Calculated minimum direct gaps of crystals of three elements

The table below lists the minimum direct gaps of 11 crystals of three elements, calculated with G0W0@PBE in VASP. The crystal structures used in these calculations had previously been relaxed with rev-vdW-DF2. The mean atomic mass in the table is not a calculated result but follows directly from the chemical formula.

```
crystal,mean atomic mass (u),minimum direct gap (eV)
Pb2Bi2Se5 (P-3m1),136.4,0.597
WMoTe4 (P-6m2),131.7,1.251
Pb2SeS (P4/nmm),131.4,0.603
Ge2As2Te5 (P-3m1),103.7,0.471
WMoSe4 (Pmma),99.3,1.419
WMoSe4 (P-6m2),99.3,1.867
Sn2SeS (Pmn2_1),87.1,1.113
In2SeS (P-6m2),85.2,1.144
Mo2SeS3 (P3m1),61.2,1.697
WMo3S8 (Pmm2),60.7,1.868
MgIn2H8 (P-3m1),23.8,5.666
```

Of all entries, MgIn2H8 shows the largest minimum direct gap and Ge2As2Te5 the smallest, with values of 5.666 eV and 0.471 eV. The table shows a tendency for the mean atomic mass to be lower in crystals whose minimum direct gap is larger. WMoSe4 (P-6m2) and In2SeS run against this tendency. WMoSe4 (P-6m2) has the larger minimum direct gap of the two (1.867 eV and 1.144 eV), while its mean atomic mass is higher (99.3 u and 85.2 u).